**Crystals with the cubic perovskite structure: lattice parameter a, density, elastic constant C44 and Young's modulus**

The values in the following table, the lattice parameter a, density, elastic constant C44 and Young's modulus of 10 crystals with the cubic perovskite structure, were obtained from SevenNet-0 calculations in SevenNet.

```json
[
  {"crystal": "SrSnO3", "a (Å)": 4.1127, "density (g/cm³)": 6.071, "C44 (GPa)": 71.62, "Young's modulus (GPa)": 199},
  {"crystal": "CsBaH3", "a (Å)": 5.1039, "density (g/cm³)": 3.413, "C44 (GPa)": 9.98, "Young's modulus (GPa)": 23},
  {"crystal": "YCuO3", "a (Å)": 3.7835, "density (g/cm³)": 6.146, "C44 (GPa)": 68.69, "Young's modulus (GPa)": 215},
  {"crystal": "LaScO3", "a (Å)": 4.0771, "density (g/cm³)": 5.681, "C44 (GPa)": 70.34, "Young's modulus (GPa)": 218},
  {"crystal": "LaCuO3", "a (Å)": 3.8724, "density (g/cm³)": 7.162, "C44 (GPa)": 67.56, "Young's modulus (GPa)": 195},
  {"crystal": "PbTiO3", "a (Å)": 3.9719, "density (g/cm³)": 8.031, "C44 (GPa)": 85.00, "Young's modulus (GPa)": 216},
  {"crystal": "LuCuO3", "a (Å)": 3.7440, "density (g/cm³)": 9.065, "C44 (GPa)": 65.34, "Young's modulus (GPa)": 220},
  {"crystal": "RuPbO3", "a (Å)": 4.0016, "density (g/cm³)": 9.232, "C44 (GPa)": 47.19, "Young's modulus (GPa)": 56},
  {"crystal": "SrTiO3", "a (Å)": 3.9440, "density (g/cm³)": 4.966, "C44 (GPa)": 97.28, "Young's modulus (GPa)": 248},
  {"crystal": "RbMgF3", "a (Å)": 4.1295, "density (g/cm³)": 3.932, "C44 (GPa)": 42.66, "Young's modulus (GPa)": 95}
]
```

On the whole, the elastic constant C44 is higher where the Young's modulus is higher, although the rule is not strict. One exception is LuCuO3, which has a higher Young's modulus than SrSnO3 (220 GPa against 199 GPa) but a lower elastic constant C44 (65.34 GPa against 71.62 GPa). Among these crystals, CsBaH3 has the lowest Young's modulus, 23 GPa, and SrTiO3 the highest, 248 GPa.